## Table of change in volume per atom and distance to the site's neighbours for point defects in crystals that contain tellurium

This table holds 9 point defects in crystals that contain tellurium. Its columns give the change in volume per atom and distance to the site's neighbours. All values came from PET-OMat-S+D3(BJ) calculations in UPET.

```
crystal      crystal structure                                                              defect  change in volume (%)  mean distance to neighbours (Å)
Bi2TeSe2                  R-3m                                                            12.5% As                  -1.9                             2.87
InSb3Te4Se2                 P1                                           P-doped, cell of 30 atoms                  -1.3                             2.65
Ga3TlGe4Te4                 Cm                                          Zn-doped, cell of 24 atoms                  -0.9                             2.59
GaInTeSe                 P-6m2                                          Cd-doped, cell of 32 atoms                  -0.7                             2.79
Te                      P3_221  Br-doped, +1% biaxial strain in the (0001) plane, cell of 27 atoms                   0.2                             3.30
W4Te3S5                   P3m1                                          Ta-doped, cell of 36 atoms                   0.2                             2.46
Cd2TeSe                   P3m1                                          Bi-doped, cell of 36 atoms                   0.5                             2.80
Al2TeSe                   P3m1                                          Cd-doped, cell of 32 atoms                   0.6                             2.67
In2GeTe                  I-42d                                          Sb-doped, cell of 32 atoms                   1.5                             2.83
```

The largest distance to the site's neighbours belonged to Br-doped Te. It came to 3.30 Å. The smallest belonged to Ta-doped W4Te3S5, at 2.46 Å. In these crystals, the change in volume per atom did not follow the distance to the site's neighbours in any clear way.